This table lists 17 films with (11-20) faces. For each one it gives the minimum direct gap and ionisation energy. All values were calculated with HSE06@PBE in GPAW. The structures weren't relaxed with the same method. That was done beforehand with PBEsol.

| crystal | crystal structure | film | minimum direct gap (eV) | ionisation energy (eV) |
|---|---|---|---|---|
| BaSrPI(11-20) | R3m | 9.2 Å | 1.96 | 3.694 |
| BaTlSiH(11-20) | P3m1 | 4.5 Å | 0.87 | 3.735 |
| Ca2IN(11-20) | R-3m | 3.8 Å | 2.27 | 4.044 |
| Sn3Te2Se(11-20) | P-3m1 | 8.7 Å | 0.96 | 4.608 |
| Sn2SeS(11-20) | R-3m | 8.3 Å | 1.30 | 4.810 |
| CaPbTeSe(11-20) | – | 9 Å, Se at the surface | 2.20 | 4.867 |
| Al2BAs3(11-20) | P3m1 | 7.6 Å | 1.56 | 5.548 |
| NaYSO(11-20) | P3m1 | 4.2 Å | 3.96 | 5.744 |
| AlIn2P3(11-20) | P3m1 | 6.1 Å | 1.47 | 5.830 |
| MgCdTe2(11-20) | P3m1 | 6.9 Å | 2.92 | 6.051 |
| AlInSe3(11-20) | R3c | 10.0 Å | 1.64 | 6.340 |
| Ga3AlN4(11-20) | P3m1 | 4.7 Å | 2.67 | 6.375 |
| CdSe(11-20) | wurtzite | 4.3 Å | 2.97 | 6.447 |
| MgZnSe2(11-20) | R3m | 6.1 Å | 3.23 | 6.474 |
| LiAlS2(11-20) | P3m1 | 11.3 Å | 3.53 | 6.775 |
| MgZnCd2S4(11-20) | P3m1 | 8.0 Å | 3.28 | 6.854 |
| MgO(11-20) | wurtzite | 9.9 Å | 4.74 | 6.998 |

Which crystal has the highest ionisation energy? That's MgO(11-20), at 6.998 eV. The lowest belongs to BaSrPI(11-20), at 3.694 eV. Now compare the minimum direct gap with the ionisation energy. A larger minimum direct gap mostly comes with a higher ionisation energy.

Here's an exception. The minimum direct gap of Ca2IN(11-20), 2.27 eV, is larger than the 1.47 eV of AlIn2P3(11-20). Even so, the ionisation energy of Ca2IN(11-20) is lower: 4.044 eV, where AlIn2P3(11-20) has 5.830 eV. Another exception is BaSrPI(11-20) and Sn2SeS(11-20). Of the two, BaSrPI(11-20) has the larger minimum direct gap, 1.96 eV to 1.30 eV. Yet the ionisation energy of BaSrPI(11-20) is lower, 3.694 eV to 4.810 eV. Mean ionisation energy: 6.594 eV for the 4 crystals that contain magnesium, 5.294 eV for the others.